The table contains 10 crystals that contain sulfur. For each crystal it shows the longitudinal speed of sound, band gap and volume per atom, calculated with PBE in VASP 6.6.1. A slightly too large volume is usual for PBE, and it leads to a slightly too low density. This type of calculation does not establish that all of these crystals can be made, and some of them have never existed outside calculations.

```
crystal            longitudinal speed of sound (km/s)  band gap (eV)  volume per atom (Å³)
MgS (wurtzite)                                   6.35          3.385                23.040
Zn3CdSe2S2 (Pm)                                  4.38          0.843                23.314
Hg3TeSeS (P3m1)                                  2.80          0.000                31.480
Mg3ZnTeS3 (Amm2)                                 5.04          1.642                24.744
PdS (P4_2/m)                                     4.90          0.000                17.647
Na8S3O (Pm-3m)                                   5.20          2.030                21.292
MgPb2Se2S (P-3m1)                                3.67          0.612                25.976
Cd4TeSe2S (Pmm2)                                 3.49          0.325                30.285
CdHgS2 (P3m1)                                    3.54          0.182                26.570
BaSnSO6 (F-43m)                                  6.46          0.000                12.690
```

The table shows a tendency for the longitudinal speed of sound to decrease as the volume per atom increases. Some crystals do not fit this tendency. MgS and PdS do not follow this tendency. MgS has the larger volume per atom (23.040 Å³ against 17.647 Å³), but its longitudinal speed of sound is higher (6.35 km/s against 4.90 km/s).

Among these crystals, the longitudinal speed of sound ranges from 2.80 km/s for Hg3TeSeS to 6.46 km/s for BaSnSO6. For the 4 crystals that contain selenium, the mean longitudinal speed of sound is 3.58 km/s, compared with 5.25 km/s for the others. MgS and Zn3CdSe2S2 have nearly the same volume per atom (23.040 Å³ and 23.314 Å³), but clearly different longitudinal speeds of sound (6.35 km/s and 4.38 km/s).